### Aluminium vacancies, outward shift of the neighbours and maximum shift of a host atom

For 9 aluminium vacancies, we calculated the outward shift of the neighbours and maximum shift of a host atom with PBE, using Quantum ESPRESSO. The results are collected in the following table.

| crystal | crystal structure | defect | mean outward shift of neighbours (Å) | max. shift of a host atom (Å) |
|---|---|---|---|---|
| ScAl5N6 | R3 | Al vacancy (site 2 of 3), cell of 23 atoms | 0.303 | 0.34 |
| Sc2AlN3 | P-3m1 | Al vacancy, cell of 47 atoms | 0.117 | 0.12 |
| AlIn3O6 | R3 | Al vacancy, cell of 39 atoms | 0.233 | 0.27 |
| YAl3O6 | C2/m | Al vacancy (6-fold site), cell of 29 atoms | 0.234 | 0.42 |
| Sc3Al2N5 | R-3m | Al vacancy, cell of 39 atoms | 0.116 | 0.12 |
| AlAs | zinc blende | Al vacancy, cell of 53 atoms | -0.081 | 0.08 |
| Al2GaN3 | P6_3mc | Al vacancy (site 2 of 2), cell of 47 atoms | 0.231 | 0.26 |
| Al2SiO5 | Pnma | Al vacancy (4-fold site), cell of 31 atoms | 0.114 | 0.27 |
| AlSb | zinc blende | Al vacancy, cell of 31 atoms | -0.203 | 0.20 |

In most cases, the crystal with the larger outward shift of the neighbours also has the larger maximum shift of a host atom. An exception: the Al vacancy in Sc2AlN3 has an outward shift of the neighbours of 0.117 Å and the Al vacancy in Al2SiO5 one of 0.114 Å, so the outward shift of the neighbours of the Al vacancy in Sc2AlN3 is larger. Even so, the maximum shift of a host atom of the Al vacancy in Sc2AlN3 (0.12 Å) is smaller than that of the Al vacancy in Al2SiO5 (0.27 Å). Among the entries, 3 crystals contain oxygen. Their maximum shift of a host atom averages 0.32 Å, and that of the other crystals 0.19 Å.